## Computed band gaps of crystals that contain sodium

For 11 crystals that contain sodium, band gaps were calculated with r2SCAN in VASP 6.6.1 and are given in the table. Relaxation of the structures had been done with PBEsol, ahead of the calculations listed here. Mean atomic masses were taken from the formulas and were not a result of the calculations.

```
crystal,structure,mean atomic mass (u),band gap (eV)
Na4SrCS,P-6m2,31.95,0.0
NaAuCl2,Amm2,72.72,0.0
Na2RuO3,C2/m,32.51,0.0
NaSr2OsS6,Fm-3m,58.08,0.0
NaS,rock salt,27.52,0.0
NaNbAg2Te4,I-42m,105.25,0.3
NaSbO2,R-3m,44.19,0.4
NaTlSb2Te4,C2/m,122.66,0.6
KNa4CuSb2,R-3m,54.77,0.9
NaS,P-62m,27.52,1.2
Na2TaNbO6,Fm-3m,41.58,2.4
```

Across these crystals, the band gap showed no clear dependence on the mean atomic mass.